This table gathers mean nearest-neighbour distance and ionisation energy for 10 films that contain sodium. All of them came from PBE calculations run in VASP.

```
crystal,crystal structure,film,mean nearest-neighbour distance (Å),ionisation energy (eV)
NaTaO3(100),Cmcm,10.8 Å,1.978,7.021
NaBr(001),rock salt,12.1 Å,2.979,6.424
NaCl(110),–,"8 Å, Na at the surface",2.732,6.352
Na3Ag2Cl5(11-20),R-3m,4.0 Å,2.615,6.201
CsNaCl2(11-20),R-3m,6.7 Å,2.944,5.465
NaCuO2(100),C2/m,8.6 Å,1.980,5.447
Na2HgO2(110),I4/mmm,7.4 Å,2.144,4.821
NaLiSi4N6(110),–,"9 Å, Na at the surface",1.787,4.251
Na2Ag2TeO(100),Cmm2,16.3 Å,2.208,4.226
NaZnSb(100),–,"9 Å, Zn at the surface",2.852,3.452
```

At one end of the range was NaBr(001), with a mean nearest-neighbour distance of 2.979 Å. At the other was NaLiSi4N6(110), with 1.787 Å. In this table, the mean nearest-neighbour distance and the ionisation energy showed no clear relation to each other.